Using the unnamed code with PBEsol, mean nearest-neighbour distance and formation energy were computed for 16 crystals that contain aluminium, and these values make up the table below. Unlike the other columns, the mean atomic mass comes from the chemical formula, not from the calculations.

| crystal | structure | mean nearest-neighbour distance (Å) | mean atomic mass (u) | formation energy (eV/atom) |
|---|---|---|---|---|
| Y7AlN8 | Cm | 2.152 | 47.59 | −1.596 |
| Al4GaN5 | I-4 | 1.899 | 24.77 | −1.277 |
| Hf3Ta3Al2C4 | P3m1 | 2.323 | 98.36 | −0.744 |
| LiAl2Ir | Heusler | 2.595 | 63.28 | −0.714 |
| Al4Ni3Ru | Im-3m | 2.507 | 48.13 | −0.680 |
| Al3Co2Ru | P4/mmm | 2.483 | 49.98 | −0.616 |
| Al4As3P | P-43m | 2.414 | 45.46 | −0.468 |
| TiAlIrW | F-43m | 2.663 | 112.73 | −0.347 |
| AlGa2In3N6 | P3m1 | 1.992 | 49.58 | −0.342 |
| Al5In3As8 | Cm | 2.483 | 67.42 | −0.335 |
| Mn2Al | I4/mmm | 2.393 | 45.62 | −0.293 |
| ScAlIn4As4N2 | P3m1 | 2.310 | 71.58 | −0.203 |
| Ti4Al3CoCu8 | P4/mmm | 2.539 | 52.48 | −0.130 |
| TaAl3Ag2 | P4mm | 2.806 | 79.61 | −0.034 |
| Al2NiB6 | R-3m | 1.913 | 19.72 | −0.030 |
| HfAlW | P-6m2 | 2.713 | 129.77 | 0.148 |

If the rows are compared pairwise, the one with the larger mean nearest-neighbour distance usually also has the higher mean atomic mass. Against the tendency, Al4Ni3Ru combines a larger mean nearest-neighbour distance than ScAlIn4As4N2 (2.507 Å against 2.310 Å) with a mean atomic mass that is lower (48.13 u against 71.58 u).